Lattice parameter c, band gap, formation energy and mean nearest-neighbour distance of crystals of space group R3 that contain selenium

The following table holds 10 crystals of space group R3 that contain selenium. For each of them the lattice parameter c, band gap, formation energy and mean nearest-neighbour distance were calculated with LDA, and the program used was VASP 6.6.1.

| crystal | c (Å) | band gap (eV) | formation energy (eV/atom) | mean nearest-neighbour distance (Å) |
|---|---|---|---|---|
| Hg6TeSe5 | 21.335 | 0.00 | -0.1713 | 2.645 |
| Cd6TeSe5 | 21.121 | 0.43 | -0.4990 | 2.621 |
| Mg6TeSe5 | 20.466 | 2.31 | -1.1699 | 2.563 |
| Zn6TeSe5 | 19.672 | 1.15 | -0.6017 | 2.431 |
| Li7TaSe6 | 18.231 | 0.70 | -1.0888 | 2.474 |
| AlGa2InSe6 | 17.551 | 0.00 | -0.5230 | 2.525 |
| ScAlGa2Se6 | 17.529 | 0.62 | -0.8115 | 2.508 |
| Al2GaInSe6 | 17.488 | 0.23 | -0.6256 | 2.524 |
| Al3GaSe6 | 17.216 | 0.68 | -0.7274 | 2.499 |
| Li2NbOsSe6 | 16.226 | 0.00 | -0.5231 | 2.463 |

As a rule of thumb, a higher formation energy goes with a smaller band gap in this table, with some exceptions. One exception: Zn6TeSe5 has a higher formation energy than ScAlGa2Se6 (-0.6017 eV/atom against -0.8115 eV/atom), while its band gap is larger (1.15 eV against 0.62 eV). A clear trend appears in Zn6TeSe5 1.15 eV, Cd6TeSe5 0.43 eV, Hg6TeSe5 0.00 eV: as one element moves down its group, the band gap goes down at each step.